## Results: minimum direct gaps of crystals that contain oxygen

In the table, 13 crystals that contain oxygen are listed together with their minimum direct gaps, obtained from TPSS calculations performed in VASP. All structures were relaxed beforehand with PBEsol, and these geometries were kept for the present calculations. The column of mean atomic mass is given for reference and follows from the formula alone.

```
crystal,minimum direct gap (eV),mean atomic mass (u)
TiO2 (I4_1/amd),2.537,27
AlGaO3 (Cm),3.480,29
CdAl2O4 (spinel),2.882,33
Sr2NbAlO6 (P4/mmm),1.157,39
K3Mo2IO7 (P6_3/mmc),2.979,42
K2TaNbO6 (R3m),2.104,45
Sr2HfTiO6 (P4/mmm),2.660,50
LaAl2BiO6 (P-3m1),2.630,50
W2MoO9 (Cmmm),1.015,51
Lu2ScAlO6 (I4/m),3.653,52
TaSbO5 (I4mm),2.180,55
PbSeO4 (C2/c),3.636,58
Ba2ZrPbO6 (P4/mmm),1.013,67
```

Of the crystals listed, Lu2ScAlO6 has the largest minimum direct gap, 3.653 eV, and Ba2ZrPbO6 has the smallest minimum direct gap, 1.013 eV. No tendency linking the mean atomic mass to the minimum direct gap could be identified from these data. W2MoO9 and Lu2ScAlO6 have nearly the same mean atomic mass (51 u and 52 u) but clearly different minimum direct gaps (1.015 eV and 3.653 eV).